Using Quantum ESPRESSO, the Young's modulus, entropy at 298 K and heat capacity at 300 K of 8 crystals of two elements were calculated with PBE. The results are set out in the table below.

```
crystal     structure  Young's modulus (GPa)  entropy at 298 K (J/(K·mol of atoms))  isobaric heat capacity at 300 K (J/(K·mol of atoms))
MgO         rock salt                    279                                  14.47                                                  19.2
CaO         rock salt                    181                                  20.99                                                  21.7
Na2O     antifluorite                     74                                  25.93                                                  23.3
AlRh        CsCl type                    236                                  26.15                                                  23.0
AlNi        CsCl type                    184                                  26.78                                                  23.2
KF          rock salt                     43                                  34.35                                                  25.0
LaS         rock salt                    104                                  34.69                                                  24.2
NaCl        rock salt                     35                                  37.23                                                  25.6
```

As a rule, though not always, the crystals whose heat capacity at 300 K is higher are those whose Young's modulus is lower. The tendency has exceptions. One is AlRh, which has a higher heat capacity at 300 K than CaO (23.0 J/(K·mol of atoms) against 21.7 J/(K·mol of atoms)) but a Young's modulus of 236 GPa, higher than the 181 GPa of CaO. The highest Young's modulus in the table belongs to MgO, at 279 GPa, and the lowest to NaCl, at 35 GPa.